**Crystals that contain gold, calculated formation energy, volume per atom, density and density of states near the Fermi level**

Calculations with PBEsol in Quantum ESPRESSO were performed for 17 crystals that contain gold, and the resulting formation energy, volume per atom, density and density of states near the Fermi level are collected in the table below.

| crystal | structure | formation energy (eV/atom) | volume per atom (Å³) | density (g/cm³) | DOS within 0.2 eV of the Fermi level (states/eV per atom) |
|---|---|---|---|---|---|
| MgAuF3 | cubic perovskite | −2.1021 | 12.1 | 7.63 | 0.710 |
| BaAuAs | P-6m2 | −0.9215 | 26.7 | 8.48 | 0.232 |
| LaAu | Cmcm | −0.7808 | 26.6 | 10.48 | 0.722 |
| LiAl2AuPd4 | R-3m | −0.6814 | 14.1 | 10.04 | 0.376 |
| Zr2InNiAu | Cmmm | −0.5699 | 18.3 | 10.02 | 0.581 |
| Li4InAu2Sn | R3m | −0.5244 | 16.6 | 8.20 | 0.282 |
| AuPdSn | I4/mmm | −0.3324 | 18.5 | 12.64 | 0.450 |
| Al5CuAu4 | P-6m2 | −0.2071 | 15.9 | 10.27 | 0.397 |
| GaAuSe2 | P3m1 | −0.1812 | 25.1 | 7.04 | 0.301 |
| CuAu3Sn4 | C2/m | −0.1787 | 21.4 | 10.96 | 0.324 |
| AgAuSn | I4/mmm | −0.1312 | 19.6 | 11.96 | 0.348 |
| Zn2Au | antifluorite | −0.1026 | 17.8 | 10.19 | 0.355 |
| Zn3Au | R-3m | −0.0468 | 14.9 | 10.95 | 0.275 |
| InNi2Au | F-43m | 0.0145 | 14.5 | 12.31 | 0.632 |
| Cu3Au | R-3m | 0.0656 | 13.1 | 12.31 | 0.305 |
| Ta6AgAu | Pm-3 | 0.0730 | 17.3 | 16.67 | 1.385 |
| Au2Bi | P6_3/mmc | 0.1310 | 21.2 | 15.71 | 0.357 |

The highest formation energy in the table is found for Au2Bi (0.1310 eV/atom), the lowest for MgAuF3 (−2.1021 eV/atom). For most entries, a higher density is accompanied by a higher formation energy. LaAu and GaAuSe2 run against this tendency. Although LaAu has the higher density (10.48 g/cm³, compared with 7.04 g/cm³ for GaAuSe2), its formation energy of −0.7808 eV/atom is lower than the −0.1812 eV/atom of GaAuSe2.